**Work function and density of states near the Fermi level of films that contain hafnium**

Below are the work function and density of states near the Fermi level for 7 films that contain hafnium, calculated with PBE as implemented in Quantum ESPRESSO.

```
crystal          crystal structure                    film  work function (eV)  DOS within 0.2 eV of the Fermi level (states/eV per atom)
Hf4CuAuPt2(110)                  –  9 Å, Au at the surface               4.125                                                      0.844
HfTi3N4(010)                  C2/m                   4.6 Å               3.288                                                      0.602
HfNi(001)                     Cmcm                   4.1 Å               4.072                                                      1.010
Hf2Ga(101)                  I4/mcm                   8.3 Å               3.717                                                      0.972
Hf2CuPt(110)                     –  9 Å, Cu at the surface               4.043                                                      0.946
Hf4N3(100)                  I4/mmm                   6.8 Å               2.801                                                      0.556
HfTi4N5(001)                  Immm                  15.3 Å               3.067                                                      0.472
```

- There is a general tendency for the density of states near the Fermi level to be higher where the work function is larger, with some exceptions.
- This does not hold for Hf4CuAuPt2(110) and Hf2Ga(101): the work function of Hf4CuAuPt2(110) is larger (4.125 eV compared with 3.717 eV), but its density of states near the Fermi level is lower, 0.844 states/eV per atom against 0.972 states/eV per atom.
- For the 3 crystals that contain nitrogen, the mean work function is 3.052 eV. The rest of the table averages 3.989 eV.
- Of all the entries, Hf4CuAuPt2(110) shows the largest work function (4.125 eV) and Hf4N3(100) the smallest (2.801 eV).